## Crystals that contain silicon: formation energy, mean nearest-neighbour distance and density

Calculations with PBE, performed in GPAW, yield the formation energy, mean nearest-neighbour distance and density of the 12 crystals that contain silicon listed below. The mean atomic mass given in the table is not a result of the calculations but follows directly from the chemical formula.

\begin{tabular}{lrrrr}
\hline
crystal & formation energy (eV/atom) & mean atomic mass (u) & mean nearest-neighbour distance (Å) & density (g/cm³) \\
\hline
Pd2Ir2Si3Ge (Pm) & -0.562 & 94.27 & 2.4409 & 10.3 \\
Y2Ru2SiGe (Pmn2\_1) & -0.763 & 80.11 & 2.6420 & 7.2 \\
TiNiMo2Si4 (Pm) & -0.372 & 51.35 & 2.4282 & 6.2 \\
Zr3MoSi4 (Pm) & -0.728 & 60.25 & 2.5674 & 6.0 \\
Sc2Ta2Al3GaSi4 (C2) & -0.283 & 59.57 & 2.6785 & 6.0 \\
SiGe2Pb (F-43m) & 0.226 & 95.14 & 2.5378 & 5.8 \\
SnSiO4 (I4\_1/a) & -1.964 & 35.13 & 1.7474 & 5.8 \\
CoNi3Si8 (Cmmm) & -0.401 & 38.31 & 2.3282 & 4.8 \\
Si7PbC8 (P3m1) & 0.083 & 31.24 & 1.9114 & 4.5 \\
Si2Ge5C (P-42m) & 0.307 & 53.92 & 2.2382 & 4.5 \\
SiGe3S8 (C2) & -0.344 & 41.87 & 2.2007 & 2.8 \\
SiO2 (P4\_32\_12) & -2.695 & 20.03 & 1.6355 & 2.2 \\
\hline
\end{tabular}

The largest mean nearest-neighbour distance in the table belongs to Sc2Ta2Al3GaSi4, with 2.6785 Å, and the smallest to SiO2, with 1.6355 Å. The mean nearest-neighbour distance and the mean atomic mass tend to rise together across the table.

Of Sc2Ta2Al3GaSi4 and Pd2Ir2Si3Ge, it is Sc2Ta2Al3GaSi4 that has the larger mean nearest-neighbour distance (2.6785 Å, against 2.4409 Å for Pd2Ir2Si3Ge). Its mean atomic mass, however, is lower: 59.57 u against 94.27 u. The tendency is also violated by Y2Ru2SiGe relative to SiGe2Pb. With 2.6420 Å, the mean nearest-neighbour distance of Y2Ru2SiGe is larger than the 2.5378 Å of SiGe2Pb, whereas the mean atomic mass of Y2Ru2SiGe is lower, at 80.11 u against 95.14 u. Volumes calculated with PBE are generally a little larger than measured ones, so that the densities come out slightly low.